### Crystals that contain beryllium: calculated volume per atom, density and minimum direct gap

Listed below are 15 crystals that contain beryllium together with their volume per atom, density and minimum direct gap. These values were obtained from r2SCAN+rVV10 calculations in VASP 6.6.1.

| crystal | structure | volume per atom (Å³) | density (g/cm³) | minimum direct gap (eV) |
|---|---|---|---|---|
| BeSnSb2 | I-42d | 28.0 | 5.511 | 0.461 |
| BeHgS2 | P3m1 | 19.4 | 5.856 | 1.098 |
| BeSnAs2 | I-42d | 22.1 | 5.218 | 1.168 |
| BeSnP2 | I-42d | 19.8 | 3.985 | 1.338 |
| BeCdSeS | P3m1 | 20.8 | 4.637 | 1.489 |
| BeTe | P-3m1 | 23.7 | 4.786 | 2.978 |
| ZnBeS2 | P3m1 | 16.8 | 3.413 | 3.807 |
| BeS | NiAs type | 12.3 | 2.768 | 4.041 |
| BeSe | P-3m1 | 18.5 | 3.948 | 4.715 |
| BeSe | zinc blende | 17.1 | 4.263 | 5.017 |
| BeS | P-3m1 | 15.8 | 2.157 | 5.181 |
| BeS | wurtzite | 14.4 | 2.366 | 5.615 |
| BeS | zinc blende | 14.4 | 2.372 | 6.227 |
| BeBrCl | Pbam | 24.2 | 2.849 | 6.379 |
| BeCl2 | Ibam | 21.6 | 2.050 | 7.208 |

The minimum direct gap ranges from 0.461 eV for BeSnSb2 to 7.208 eV for BeCl2. A tendency is apparent: where the minimum direct gap is larger, the density is usually lower. The tendency is not followed by BeSe (zinc blende) and ZnBeS2. Here BeSe (zinc blende) has the larger minimum direct gap, 5.017 eV compared with 3.807 eV, while its density of 4.263 g/cm³ is higher than the value of 3.413 g/cm³ for ZnBeS2. A monotonic decrease in minimum direct gap is seen down the group in the series BeSnP2 1.338 eV, BeSnAs2 1.168 eV, BeSnSb2 0.461 eV.